This table lists the minimum direct gap and electron affinity of 11 films that contain bromine. All values were calculated with HSE06@PBE in GPAW. All structures had already been relaxed with PBEsol. The calculations here used those structures.

```
crystal           crystal structure                    film  minimum direct gap (eV)  electron affinity (eV)
Cs3I2Br(110)                 P4/mmm                   6.3 Å                      4.6                     1.2
Cs2NaBr3(11-20)               P-3m1                   9.5 Å                      5.0                     1.4
Na5Br2Cl3(100)                 C2/m                  18.2 Å                      5.7                     1.7
Sr2MgH5Br(10-10)                  –  9 Å, Br at the surface                      3.2                     2.0
CsPbBr3(010)                   Pnma                   4.5 Å                      4.7                     2.3
NaAgBrCl(11-20)                 R3m                   6.1 Å                      3.9                     2.5
CsBrF(110)                   I4/mmm                  12.1 Å                      3.9                     2.7
YTlBr4(010)                    Cmmm                  10.5 Å                      4.6                     2.9
Ag2BrCl(11-20)                 R-3m                   7.9 Å                      2.4                     4.3
Cs2SnI4Br2(110)                Imm2                   6.6 Å                      1.6                     4.7
CsBiBrF5(11-20)                   –  8 Å, Br at the surface                      3.1                     5.5
```

The electron affinity and the minimum direct gap tend to move in opposite directions in this table. A crystal with a larger electron affinity will most often have a smaller minimum direct gap. A few may break the pattern. The trend does not hold for every pair. Compare YTlBr4(010) with Sr2MgH5Br(10-10). The electron affinity of YTlBr4(010) is 2.9 eV, that of Sr2MgH5Br(10-10) is 2.0 eV. But the minimum direct gap of YTlBr4(010) is larger, at 4.6 eV against 3.2 eV. In this set, CsBiBrF5(11-20) has the largest electron affinity: 5.5 eV. Cs3I2Br(110) lies at the other end, with 1.2 eV. Now group the crystals. Take the 3 that contain sodium. Their electron affinity averages 1.9 eV. For the rest, the average is 3.2 eV.